The table below lists the volume per atom, density, band gap and formation energy of 10 crystals of four elements, calculated with PBE in VASP.

\begin{tabular}{lrrrrr}
\hline
crystal & structure & volume per atom (Å³) & density (g/cm³) & band gap (eV) & formation energy (eV/atom) \\
\hline
Al3NiPtIr & P4mm & 13.536 & 10.77 & 0.00 & -0.841 \\
Ba2SrBiP & P4/mmm & 39.313 & 5.09 & 0.00 & -0.951 \\
TaCu3Se3S & R3m & 23.024 & 5.77 & 1.64 & -0.549 \\
Y3Sc4InN8 & Pm & 12.966 & 5.39 & 0.50 & -1.516 \\
K4NaAgCl6 & Cmmm & 29.221 & 2.37 & 2.78 & -1.665 \\
TaFePb2O6 & P4/mmm & 13.113 & 9.46 & 0.00 & -1.767 \\
MgZnCd2Te4 & Aem2 & 34.011 & 5.03 & 1.07 & -0.554 \\
BaSrIrO4 & I4mm & 15.065 & 7.58 & 0.00 & -1.895 \\
ScAlGaN3 & Cmmm & 10.074 & 5.05 & 0.40 & -0.925 \\
Mg3CdTe2Se2 & Cmm2 & 31.068 & 4.00 & 1.51 & -0.916 \\
\hline
\end{tabular}

There is a general tendency for the density to be lower when the band gap is larger. Against this tendency, the density of TaCu3Se3S is higher than that of ScAlGaN3, 5.77 g/cm³ as opposed to 5.05 g/cm³, even though TaCu3Se3S has the larger band gap of the two (1.64 eV as opposed to 0.40 eV). Values of the density extend from 10.77 g/cm³ in the case of Al3NiPtIr to 2.37 g/cm³ in the case of K4NaAgCl6.